### Table of volume per atom and density for crystals of space group P6_3/mmc

For 14 crystals of space group P6_3/mmc, the volume per atom and density were calculated in UPET with PET-MAD-S 1.6, and the table collects the results.

```
crystal	volume per atom (Å³)	density (g/cm³)
RbZnBr3	30.48	4.26
SrIn2	29.84	5.89
BaIn2P2	28.09	5.07
SrIn2P2	26.42	4.77
NaIn2	26.17	5.34
CaIn2P2	24.90	4.42
TaPbS2	22.06	8.51
AlCuSe2	21.95	4.70
Zr2AlC	17.37	5.29
ZrOs2	16.76	15.58
Zr2RuN	15.25	8.10
NaF	14.77	2.36
Hf2Al3C4	11.74	7.64
CaH2	11.07	2.10
```

At the top of the range in density stood ZrOs2 with 15.58 g/cm³, and at the bottom CaH2 with 2.10 g/cm³. We saw no clear link between the volume per atom and the density of these crystals. We took density as mean atomic mass over volume per atom, in u/Å³, and converted to g/cm³ with a factor of 1.6605. Averaged over the 3 crystals that contain zirconium, the density was 9.66 g/cm³, compared with 5.01 g/cm³ for the others.